The table below has 17 phosphorus-doped crystals in it. The columns are distance to the site's neighbours and substitution energy. None of it is measured. It all comes from PET-OMat-S+D3(BJ) runs in UPET.

\begin{tabular}{lrrrr}
\hline
crystal & crystal structure & defect & mean distance to neighbours (Å) & substitution energy (eV) \\
\hline
C & – & P-doped, sheet, cell of 32 atoms & 1.74 & 2.6 \\
Zn3Cd2SeS4 & R3m & P-doped, cell of 30 atoms & 2.30 & 2.1 \\
Zn2In2S5 & R3m & P-doped, cell of 36 atoms & 2.25 & 2.1 \\
Al3Ga5Se4S4 & P3m1 & P-doped, cell of 48 atoms & 2.32 & 1.9 \\
Sn3SeS5 & P3m1 & P-doped, cell of 36 atoms & 2.59 & 1.9 \\
Sn2SeS3 & P3m1 & P-doped, cell of 24 atoms & 2.59 & 1.9 \\
SnSeS & P2/m & P-doped, cell of 24 atoms & 2.60 & 1.6 \\
W3MoS8 & Pmm2 & P-doped, cell of 24 atoms & 2.44 & 1.5 \\
WS2 & P6\_3/mmc & P-doped, cell of 24 atoms & 2.45 & 1.5 \\
InSe & P-6m2 & P-doped, cell of 32 atoms & 2.53 & 1.5 \\
ZrZnN2 & P3m1 & P-doped, cell of 36 atoms & 2.47 & 1.3 \\
Cd5Te4S & R3m & P-doped, cell of 30 atoms & 2.49 & 1.1 \\
PtSnSe2S2 & Pm & P-doped, cell of 24 atoms & 2.52 & 1.1 \\
Sb4Te3Se3 & P-1 & P-doped, cell of 30 atoms & 2.90 & 1.1 \\
MoSe2 & R3m & P-doped, −0.75\% biaxial strain in the (0001) plane, cell of 36 atoms & 2.44 & 0.9 \\
ZnTe & zinc blende & P-doped, cell of 32 atoms & 2.30 & 0.6 \\
BaSi2 & Pnma & P-doped, cell of 24 atoms & 2.34 & -0.7 \\
\hline
\end{tabular}

What about the substitution energy and the distance to the site's neighbours? In this table I don't see a clear link between them. Now group them. Crystals that contain selenium: 9 of them, mean distance to the site's neighbours 2.53 Å. All the others: mean distance to the site's neighbours 2.31 Å. For the distance to the site's neighbours, the two ends are P-doped Sb4Te3Se3 at 2.90 Å and P-doped C at 1.74 Å.

All defects here carry no charge. The energies assume atoms are exchanged with the pure elements.